Screening results: volume per atom, formation energy and density for crystals of space group P-3m1

For this screening we calculated the volume per atom, formation energy and density of 15 crystals of space group P-3m1 using r2SCAN as implemented in VASP, and the results are collected in the table. The column with the mean atomic mass needs no calculation, since it follows from the chemical formula.

```
crystal,volume per atom (Å³),mean atomic mass (u),formation energy (eV/atom),density (g/cm³)
GdLuO3,13.494,76,-3.77,9.358
ZrNbN2,11.374,53,-1.57,7.743
Hf4Mo2CN5,11.143,82,-1.17,12.268
Y2GaInSe6,29.177,84,-1.06,4.759
YInN2,13.662,58,-0.98,7.042
Sc3C2I,17.128,48,-0.92,4.618
Hf2AlRu3,15.611,115,-0.88,12.182
AlInCu2S4,20.569,50,-0.66,4.008
LaAl2As2,22.653,69,-0.65,5.024
Ba2NaLiPd2H6,15.467,44,-0.51,4.683
Ga3Ni2,13.560,65,-0.44,7.998
MgSc2C2,13.430,28,-0.30,3.418
ScInBN3,12.810,35,-0.20,4.593
Bi2SbTe3,32.519,154,-0.02,7.851
Cu2Ag,13.619,78,0.13,9.550
```

Hf4Mo2CN5 stands out with the highest density in the table (12.268 g/cm³), and MgSc2C2 has the lowest density (3.418 g/cm³). Crystals with a higher density mostly have a higher mean atomic mass as well, though the trend is not strict.

Compare Ga3Ni2 with Y2GaInSe6: the density is higher for Ga3Ni2 (7.998 g/cm³ against 4.759 g/cm³), while the mean atomic mass is lower (65 u against 84 u). Y2GaInSe6 falls behind Ga3Ni2 in density because its atoms take up more space, 29.177 Å³ per atom compared with 13.560 Å³. That more than makes up for their greater mass. Hf4Mo2CN5 and Bi2SbTe3 break the pattern as well: Hf4Mo2CN5 has the higher density (12.268 g/cm³ against 7.851 g/cm³), yet its mean atomic mass is lower than that of Bi2SbTe3 (82 u against 154 u). Bi2SbTe3 is the less dense of the two even though its atoms are heavier. The reason is that they take up more room, with a volume per atom of 32.519 Å³ against 11.143 Å³ for Hf4Mo2CN5. Splitting the table helps here: crystals that contain scandium (3 of them) average 4.210 g/cm³ in density, the remaining ones 7.706 g/cm³.